We run GPAW 26.7.0 with PBE0@PBE on 16 crystals that contain germanium and report their calculated minimum direct gaps in the table. We take the crystal structures as relaxed with rev-vdW-DF2 and do not relax them again. Unlike the other columns, the mean atomic mass depends only on the formula.

| crystal | structure | minimum direct gap (eV) | mean atomic mass (u) |
|---|---|---|---|
| GeSnBi4Te8 | C2/m | 1.2 | 146.29 |
| GeI2 | CdI2 type | 3.3 | 108.81 |
| GeI2 | R-3m | 3.3 | 108.81 |
| Y2Ge2Te5 | P-3m1 | 1.9 | 106.79 |
| GePbSeS | Pm | 1.2 | 97.72 |
| GeIBr | P3m1 | 3.5 | 93.14 |
| GePbO2 | Cm | 3.1 | 77.96 |
| GeBiSbS4 | Cm | 0.8 | 75.94 |
| Ge8Se7S | Pm | 1.8 | 72.87 |
| GeSnS2 | Pmn2_1 | 2.2 | 63.86 |
| GeSn3O4 | P2_1 | 2.9 | 61.59 |
| Ge2AsF | Pmn2_1 | 2.1 | 59.79 |
| Ge4SeS3 | Imm2 | 1.8 | 58.21 |
| GeSn3S8 | P2/m | 2.5 | 57.10 |
| ZnGeO2 | C2/m | 3.2 | 42.50 |
| GeF2 | rutile | 4.9 | 36.88 |

GeF2 shows the largest minimum direct gap in the table (4.9 eV), while GeBiSbS4 shows the smallest (0.8 eV). The mean atomic mass does not follow the minimum direct gap in any clear way here.